# Results for crystals that contain platinum: volume per atom, density and density of states near the Fermi level

For 7 crystals that contain platinum, the volume per atom, density and density of states near the Fermi level were calculated with VASP at the r2SCAN-L level. The results are given in the table. The mean atomic mass was determined from the formula of each crystal, not from the calculations.

```
crystal           volume per atom (Å³)  mean atomic mass (u)  density (g/cm³)  DOS within 0.2 eV of the Fermi level (states/eV per atom)
PtSi2 (Pnnm)                    16.189                    84            8.591                                                       0.35
Al3NiCuPt (P4mm)                13.125                    66            8.398                                                       0.30
FePt (P4/mmm)                   14.032                   125           14.848                                                       0.66
V7Pt (Im-3m)                    13.489                    69            8.489                                                       1.03
Al4Ni3Pt (Cmmm)                 12.500                    60            7.955                                                       0.38
Nb3Pt (Pm-3n)                   17.427                   118           11.286                                                       1.33
Pt7Sn (Fm-3m)                   16.205                   186           19.012                                                       1.17
```

Where the density of states near the Fermi level is higher, the volume per atom is mostly larger too. Not every pair fits. For V7Pt the density of states near the Fermi level is 1.03 states/eV per atom and the volume per atom is 13.489 Å³. For PtSi2 they are 0.35 states/eV per atom and 16.189 Å³. The volume per atom of V7Pt is smaller, although its density of states near the Fermi level is higher.